The minimum direct gap and ionisation energy of 6 films with (11-20) faces that contain arsenic are given below. Each value is a calculated result. The calculations used AM05 in SIESTA. Before these calculations, the structures had been relaxed with PBEsol.

\begin{tabular}{lrrrr}
\hline
crystal & crystal structure & film & minimum direct gap (eV) & ionisation energy (eV) \\
\hline
CdAs2O6(11-20) & P-31m & 4.9 Å & 2.25 & 7.43 \\
AlAs(11-20) & wurtzite & 10.0 Å & 1.74 & 5.28 \\
GaInSbAs(11-20) & P3m1 & 4.3 Å & 1.52 & 5.06 \\
AlGa2In2As5(11-20) & R3m & 6.2 Å & 0.58 & 4.94 \\
In2AsN(11-20) & P3m1 & 7.7 Å & 0.55 & 4.78 \\
Al2GaIn2As5(11-20) & R3m & 6.2 Å & 0.51 & 5.00 \\
\hline
\end{tabular}

Crystals with a larger minimum direct gap mostly have a higher ionisation energy as well. This is a tendency, not a strict rule. AlGa2In2As5(11-20) and Al2GaIn2As5(11-20) go against this tendency. AlGa2In2As5(11-20) has the larger minimum direct gap, 0.58 eV against 0.51 eV. Yet its ionisation energy is lower, 4.94 eV against 5.00 eV.